The table lists the density and transverse speed of sound of 9 crystals of space group C2/m that contain silicon, calculated with MACE-MPA-0 in MACE.

| crystal | density (g/cm³) | transverse speed of sound (km/s) |
|---|---|---|
| Co2NiPdSi8 | 5.1 | 2.9 |
| Mg4ZrSiO8 | 3.7 | 4.5 |
| LiGaSiO4 | 4.1 | 4.1 |
| MgZn2CdSi2O8 | 5.1 | 3.6 |
| Co3Pd2Si10 | 5.2 | 3.1 |
| CoNiRu2Si8 | 5.4 | 3.0 |
| Pt6Si3Ge | 14.1 | 2.0 |
| ZnTl2SiS4 | 5.7 | 1.6 |
| Sc2Si2O7 | 3.3 | 4.7 |

The density of Pt6Si3Ge, 14.1 g/cm³, is the highest density in the set. At the other end lies Sc2Si2O7, with 3.3 g/cm³. In most cases, the density is lower where the transverse speed of sound is higher. The tendency does not hold for Co3Pd2Si10 relative to Co2NiPdSi8: with 3.1 km/s against 2.9 km/s, Co3Pd2Si10 has the higher transverse speed of sound, but its density of 5.2 g/cm³ is higher than that of Co2NiPdSi8, 5.1 g/cm³.